Degree of spin polarisation near the Fermi level and density of states near the Fermi level for a set of crystals that contain nickel

The table lists 12 crystals that contain nickel with their degree of spin polarisation near the Fermi level and density of states near the Fermi level, all calculated with LAK in VASP 6.6.1. These values rest on structures relaxed earlier with r2SCAN.

| crystal | structure | degree of spin polarisation (%) | DOS within 0.2 eV of the Fermi level (states/eV per atom) |
|---|---|---|---|
| Cr3NiSb4 | P-3m1 | 64.1 | 0.31 |
| FeNiPt2 | P3m1 | 63.7 | 0.96 |
| NiPd3 | C2/c | 62.5 | 0.69 |
| Co6NiIr | P-6m2 | 61.8 | 0.69 |
| Cr3NiBi4 | P-3m1 | 54.5 | 0.40 |
| Co6NiAg | P-6m2 | 50.5 | 0.48 |
| Mn4In5Ni | P4/mmm | 44.8 | 0.57 |
| InNi3Au3Sn | Pmm2 | 41.0 | 0.64 |
| InNi3Pd3Sn | Pmm2 | 36.1 | 0.54 |
| Mn4Al5Ni | P4/mmm | 14.7 | 0.52 |
| Cr3NiPb4 | P-3m1 | 10.3 | 0.59 |
| Mn4Ga5Ni | P4/mmm | 6.2 | 0.53 |

- The highest degree of spin polarisation near the Fermi level in the set belongs to Cr3NiSb4 at 64.1 %, the lowest to Mn4Ga5Ni at 6.2 %.
- There is no clear connection here between the density of states near the Fermi level and the degree of spin polarisation near the Fermi level.
- InNi3Pd3Sn and Mn4Ga5Ni have nearly the same density of states near the Fermi level, 0.54 states/eV per atom and 0.53 states/eV per atom, yet their degrees of spin polarisation near the Fermi level clearly differ: 36.1 % and 6.2 %.